Here are 17 films that contain ruthenium, and for each one we've got the density of states near the Fermi level and work function, computed with PBE using SIESTA. For the structures, we started from ones relaxed with PBEsol.

| crystal | crystal structure | film | DOS within 0.2 eV of the Fermi level (states/eV per atom) | work function (eV) |
|---|---|---|---|---|
| FeRu2Sn(110) | Heusler | 4.3 Å | 1.40 | 4.37 |
| TaVRu2(110) | P4/mmm | 4.1 Å | 1.22 | 4.18 |
| ZrRuAs(10-10) | P-62m | 17.0 Å | 0.65 | 3.25 |
| ZrRu2(10-10) | P6_3/mmc | 8.9 Å | 1.42 | 3.38 |
| IrRu(0001) | P-3m1 | 8.6 Å | 0.91 | 5.25 |
| ZrRuP(001) | Pnma | 14.6 Å | 0.75 | 2.94 |
| TaNbRu2(110) | P4/mmm | 6.4 Å | 0.88 | 4.19 |
| CoRu3(100) | Imm2 | 5.3 Å | 1.53 | 4.21 |
| TiNbRu2(110) | P4/mmm | 8.6 Å | 0.77 | 4.11 |
| Ga2RhRu(110) | Heusler | 8.5 Å | 0.58 | 4.54 |
| ZrRu(110) | CsCl type | 9.1 Å | 0.75 | 3.82 |
| Al3CoRhRu(010) | Amm2 | 6.2 Å | 0.77 | 4.57 |
| Co3Ru2Si5(110) | P4/mmm | 4.1 Å | 0.64 | 4.90 |
| ZrHfRu2Sb2(11-20) | R3m | 8.8 Å | 0.83 | 3.70 |
| NiPtRu2(010) | Cm | 8.0 Å | 1.52 | 4.46 |
| Al2CuRu(110) | Cmme | 4.3 Å | 0.51 | 4.48 |
| Ti2IrRuSi4(100) | – | 8 Å, Ru at the surface | 0.59 | 4.55 |

Between density of states near the Fermi level and work function there's no clear relation in this table. The range of work function runs from 2.94 eV for ZrRuP(001) up to 5.25 eV for IrRu(0001). The density of states near the Fermi level of ZrRuAs(10-10) is 0.65 states/eV per atom, that of Co3Ru2Si5(110) is 0.64 states/eV per atom, so hardly any difference. Their work function, though, is 3.25 eV versus 4.90 eV. Averaged over the 5 crystals that contain zirconium, work function comes to 3.42 eV. For all the others it's 4.48 eV.